## A comparison of elastic constant C12, shear modulus and density in crystals of space group P6_3mc

Listed below are the elastic constant C12, shear modulus and density of 11 crystals of space group P6_3mc, as obtained from calculations at the PBEsol level with the unnamed code.

| crystal | C12 (GPa) | shear modulus (GPa) | density (g/cm³) |
|---|---|---|---|
| KGeSb | 16.34 | 16.9 | 4.12 |
| Zn2HgTe3 | 34.97 | 19.1 | 6.58 |
| NaZnP | 40.58 | 18.0 | 3.01 |
| NaCdP | 41.77 | 16.6 | 3.67 |
| ZnHgSe2 | 44.27 | 19.1 | 6.92 |
| Zn2CdSe3 | 45.06 | 22.0 | 5.49 |
| LaCdGe | 47.01 | 39.9 | 7.27 |
| YAlCO | 80.85 | 103.2 | 4.52 |
| AlIn2N3 | 107.25 | 65.0 | 6.01 |
| Ga2InN3 | 110.22 | 80.5 | 6.46 |
| Y2AlN3 | 110.40 | 37.2 | 4.46 |

Crystals with a higher shear modulus tend to have a higher elastic constant C12 as well, although the trend is not without exceptions. YAlCO and Y2AlN3 go against this tendency. YAlCO has the higher shear modulus of the two (103.2 GPa against 37.2 GPa). Yet its elastic constant C12 is lower: 80.85 GPa against 110.40 GPa. The tendency is also not borne out by Zn2HgTe3 and NaCdP. In this case the crystal with the higher shear modulus, Zn2HgTe3 at 19.1 GPa versus 16.6 GPa, has the lower elastic constant C12, 34.97 GPa against 41.77 GPa.